Band gap and effective hole mass of crystals that contain selenium

The table holds calculated band gap and effective hole mass. It covers 9 crystals that contain selenium. The calculations used r2SCAN+rVV10 in the unnamed code. Structures: relaxed first with PBE+D3(BJ), a separate method. The mean atomic mass is taken directly from the formula.

```
crystal        structure  band gap (eV)  hole mass (mₑ)  mean atomic mass (u)
Ga2TeSe             P3m1           0.51           0.177                 86.50
In4TeSe2S             Cm           0.62           0.179                 97.11
InSe               P-6m2           0.68           0.182                 96.90
Ga4TeSe3            P3m1           0.86           0.219                 80.43
Ga6TeSe3S2            Cm           1.25           0.309                 70.58
Ga9In3TeSe2S9       P31m           1.44           0.392                 64.42
W2SeS3                Cm           0.96           0.642                 90.47
W2Mo2SeS7             Pm           0.85           0.684                 71.91
SnSeS               C2/m           0.97           0.743                 76.58
```

Ga9In3TeSe2S9 has the largest band gap in the table, 1.44 eV. Ga2TeSe has the smallest band gap, 0.51 eV. As a rule, the band gap is smaller where the mean atomic mass is higher. The rule is not strict.

Not every pair fits. For InSe the mean atomic mass is 96.90 u and the band gap is 0.68 eV. For Ga2TeSe they are 86.50 u and 0.51 eV. The band gap of InSe is larger, although its mean atomic mass is higher. The tendency also fails for W2SeS3 compared with W2Mo2SeS7. W2SeS3 has the higher mean atomic mass (90.47 u against 71.91 u). Its band gap is nevertheless larger (0.96 eV against 0.85 eV). The mean band gap is 1.01 eV for the 6 crystals that contain sulfur, and 0.68 eV for the rest.